The surface energy and mean nearest-neighbour distance of films that contain tin

Here we look at 10 films that contain tin. For each one, the table gives the surface energy and mean nearest-neighbour distance as calculated with MACE-MPA-0 using MACE.

```
crystal            crystal structure    film  surface energy (J/m²)  mean nearest-neighbour distance (Å)
Ni3Sn4(001)                     C2/m  10.0 Å                    0.8                                2.581
CuSn(11-20)                NiAs type   8.2 Å                    0.7                                2.621
SnO2(100)                     rutile   7.2 Å                    1.1                                2.050
Cd2Ni3Sn2(001)                  C2/m   4.9 Å                    0.8                                2.589
Sr2SnBiP2(110)                  P4mm   9.4 Å                    0.4                                2.712
GeSnO4(010)                   P2_1/c   7.4 Å                    1.2                                1.884
MgAu2Sn2Pb(11-20)                R3m   4.6 Å                    0.5                                2.760
SnS2(110)                      I-42d  10.9 Å                    0.4                                2.371
SnSb(110)                  rock salt  12.9 Å                    0.3                                2.959
SnPb2Te2Se(11-20)              P-3m1   6.6 Å                    0.4                                3.032
```

A quick scan shows that the surface energy ranges from 0.3 J/m² for SnSb(110) up to 1.2 J/m² for GeSnO4(010). One trend stands out: when the mean nearest-neighbour distance is larger, the surface energy is in most cases lower. Looking closely, CuSn(11-20) and SnS2(110) do not fit the pattern. The mean nearest-neighbour distance is 2.621 Å for CuSn(11-20) and 2.371 Å for SnS2(110), while the surface energy is 0.7 J/m² for CuSn(11-20) and 0.4 J/m² for SnS2(110), so the surface energy of CuSn(11-20) is higher.